### Longitudinal speed of sound and volume per atom: values for crystals that contain aluminium

The table below gives the longitudinal speed of sound and volume per atom of 9 crystals that contain aluminium, all calculated with HSE06 in the unnamed code.

```
crystal            longitudinal speed of sound (km/s)  volume per atom (Å³)
Al2HgTe4 (P-42m)                                  3.2                  32.7
Al3InSe4 (Pm-3m)                                  4.5                  21.4
HfZn3AlGa2 (C2/m)                                 4.7                  18.2
AlNiCuIr (Pmmm)                                   5.4                  12.4
BaMgAl3 (I-4m2)                                   5.5                  25.1
Ta2Al3Co (R-3m)                                   5.9                  14.5
Al4Ni3Ag (Cmmm)                                   6.1                  12.8
Al4CoNi2Rh (Pmmm)                                 6.8                  12.0
Ti3AlC (Pm-3m)                                    8.8                  14.3
```

No crystal in the table exceeds the volume per atom of Al2HgTe4, which is 32.7 Å³, and none falls below that of Al4CoNi2Rh, which is 12.0 Å³. There is a general tendency for the volume per atom to be smaller in crystals with a higher longitudinal speed of sound. The tendency does not hold for BaMgAl3 and HfZn3AlGa2. With a longitudinal speed of sound of 5.5 km/s, BaMgAl3 exceeds HfZn3AlGa2 (4.7 km/s), while its volume per atom of 25.1 Å³ is larger than the 18.2 Å³ of HfZn3AlGa2. Ta2Al3Co and AlNiCuIr also depart from the tendency: Ta2Al3Co has the higher longitudinal speed of sound (5.9 km/s against 5.4 km/s), yet its volume per atom of 14.5 Å³ is larger than the 12.4 Å³ of AlNiCuIr. The 3 crystals that contain nickel have a mean volume per atom of 12.4 Å³, against 21.0 Å³ for the others.